# Table: volume per atom, effective electron mass and minimum direct gap of crystals of space group I-4

I've put the volume per atom, effective electron mass and minimum direct gap of 11 crystals of space group I-4 into the table below. The figures come from r2SCAN calculations run in the unnamed code. Unlike the other values, the mean atomic mass does not depend on the calculations, only on the formula.

| crystal | mean atomic mass (u) | volume per atom (Å³) | electron mass (mₑ) | minimum direct gap (eV) |
|---|---|---|---|---|
| LiAl2AgTe4 | 84.9 | 30.39 | 0.205 | 2.37 |
| MgBeGe2As4 | 59.8 | 22.18 | 0.211 | 1.13 |
| Al2CuAuS4 | 55.3 | 19.55 | 0.219 | 1.70 |
| NaCdAgSiS4 | 49.9 | 23.14 | 0.262 | 2.26 |
| Mg2SiSnN4 | 31.4 | 12.18 | 0.276 | 2.96 |
| Zn2GaPN4 | 35.9 | 10.60 | 0.295 | 3.39 |
| AlAgSiS4 | 41.6 | 22.12 | 0.356 | 3.52 |
| HfZnCu2Se4 | 85.9 | 22.94 | 0.543 | 1.60 |
| LiAgB2Te4 | 80.9 | 23.87 | 0.571 | 1.71 |
| SnSiO4 | 35.1 | 17.80 | 0.587 | 4.21 |
| Hf2NbAlO8 | 50.4 | 10.52 | 1.541 | 3.72 |

Broadly, the larger the volume per atom, the higher the mean atomic mass, though the rule is not strict. There are exceptions, such as SnSiO4 compared with Hf2NbAlO8. The volume per atom is larger for SnSiO4, at 17.80 Å³ rather than 10.52 Å³, and yet the mean atomic mass is lower, at 35.1 u rather than 50.4 u.

The mean volume per atom is 24.88 Å³ for the 4 crystals that contain silver and 16.54 Å³ for all the others. The volume per atom ranges from 10.52 Å³ for Hf2NbAlO8 up to 30.39 Å³ for LiAl2AgTe4.